Ionisation energy, electron affinity and minimum direct gap of sheets that contain sulfur

Below are calculated ionisation energy, electron affinity and minimum direct gap for 9 sheets that contain sulfur. Method: PBE+D3, program: CP2K. Structures: relaxed earlier with PBE+D3(BJ), then used as they were.

| crystal | form | ionisation energy (eV) | electron affinity (eV) | minimum direct gap (eV) |
|---|---|---|---|---|
| SiS2 | 3 layers | 6.47 | 3.366 | 3.243 |
| As2S3 | 2 layers | 5.46 | 3.726 | 1.942 |
| Ga2SeS | single layer | 6.02 | 3.818 | 2.290 |
| GaS | parallel, S over S | 6.11 | 3.889 | 2.277 |
| CaBiS2F | single layer | 4.93 | 4.205 | 0.722 |
| GaInS2 | 4 layers | 5.80 | 4.588 | 1.228 |
| SnSeS | 3 layers | 6.13 | 5.331 | 0.886 |
| SnS2 | single layer | 6.93 | 5.380 | 1.848 |
| In2S3 | 3 layers | 6.71 | 6.034 | 0.841 |

The minimum direct gap runs from 0.722 eV for CaBiS2F up to 3.243 eV for SiS2. As a rule, though with exceptions, the electron affinity is smaller where the minimum direct gap is larger. SnS2 and CaBiS2F go against this. SnS2 has the larger minimum direct gap of the two (1.848 eV against 0.722 eV), yet its electron affinity is larger: 5.380 eV against 4.205 eV.